For 12 films with (11-20) faces, the surface energy and work function were calculated with AM05 using SIESTA. The values are given below.

| crystal | crystal structure | film | surface energy (J/m²) | work function (eV) |
|---|---|---|---|---|
| RbLi4La(11-20) | P6/mmm | 7.8 Å | 0.35 | 1.90 |
| Cd2NF(11-20) | R-3m | 5.2 Å | 1.18 | 4.26 |
| InCu2Sb(11-20) | P-6m2 | 10.5 Å | 1.01 | 4.35 |
| ZrHf(11-20) | WC type | 9.5 Å | 2.05 | 2.55 |
| Na3N(11-20) | P6/mmm | 8.9 Å | 0.35 | 1.49 |
| NiRu2(11-20) | P-3m1 | 3.9 Å | 3.14 | 3.95 |
| Mg2PtSn(11-20) | P6_3/mmc | 11.5 Å | 0.98 | 3.82 |
| TiRh(11-20) | R-3m | 5.9 Å | 2.09 | 3.36 |
| LiVO2(11-20) | R-3m | 4.1 Å | 1.53 | 2.83 |
| CaMg(11-20) | R-3m | 14.8 Å | 0.68 | 1.76 |
| AlCoRh(11-20) | P3m1 | 5.4 Å | 2.40 | 4.23 |
| SbAs(11-20) | R3m | 4.0 Å | 0.30 | 4.28 |

The lowest surface energy is obtained for SbAs(11-20) (0.30 J/m²) and the highest surface energy for NiRu2(11-20) (3.14 J/m²). Within this table, surface energy cannot be predicted from work function in any evident way.